Computed band gap, density and lattice parameter a of selected crystals of space group P4/mmm that contain chlorine

Listed here are the band gap, density and lattice parameter a of 8 crystals of space group P4/mmm that contain chlorine, as obtained from r2SCAN+rVV10 calculations run in VASP.

| crystal | band gap (eV) | density (g/cm³) | a (Å) |
|---|---|---|---|
| CaAg2H2Cl2 | 0.0 | 3.781 | 4.0605 |
| Cu2ClF | 0.1 | 5.549 | 3.4795 |
| Ag2ClF | 0.6 | 6.353 | 3.7354 |
| Na2CaH2Cl2 | 3.1 | 1.627 | 4.1499 |
| Rb2CaH2Cl2 | 4.2 | 2.370 | 4.5572 |
| Cs2CaH2Cl2 | 4.2 | 2.919 | 4.7527 |
| Na2ClF | 6.2 | 2.409 | 3.6665 |
| Li2ClF | 7.2 | 2.274 | 3.3082 |

No crystal in the table exceeds the lattice parameter a of Cs2CaH2Cl2, which is 4.7527 Å, and none falls below that of Li2ClF, which is 3.3082 Å. In this table, the band gap and the lattice parameter a show no clear relation. The mean lattice parameter a is 4.3801 Å for the 4 crystals that contain calcium and 3.5474 Å for all others.